In UPET, with PET-OMat-S, the mean nearest-neighbour distance and surface energy were calculated for 8 films with (110) faces that contain nitrogen, and the table reports the results.

```
crystal        crystal structure    film  mean nearest-neighbour distance (Å)  surface energy (J/m²)
SrCaN(110)                  P2/m  12.6 Å                                2.423                  0.371
NaGe2N3(110)              Cmc2_1  15.1 Å                                1.918                  1.057
TiMoN(110)                  Imma   4.5 Å                                1.949                  2.504
YScN2(110)                P4/mmm   9.4 Å                                2.248                  0.921
ZrTiN2(110)               P4/mmm  11.1 Å                                2.167                  1.081
Hf2TiCN2(110)             I4/mmm   8.9 Å                                2.157                  1.283
Y2Sc3N5(110)              I4/mmm   7.1 Å                                2.238                  0.971
WMoN(110)                   P2/m   7.4 Å                                2.066                  2.190
```

At 2.504 J/m², the surface energy of TiMoN(110) is the highest in the set. That of SrCaN(110), 0.371 J/m², is the lowest. Taken over the whole table, a lower surface energy is mostly found together with a larger mean nearest-neighbour distance. Compare Hf2TiCN2(110) and NaGe2N3(110). Although the mean nearest-neighbour distance of Hf2TiCN2(110) is larger (2.157 Å against 1.918 Å), its surface energy (1.283 J/m²) is higher than the 1.057 J/m² of NaGe2N3(110).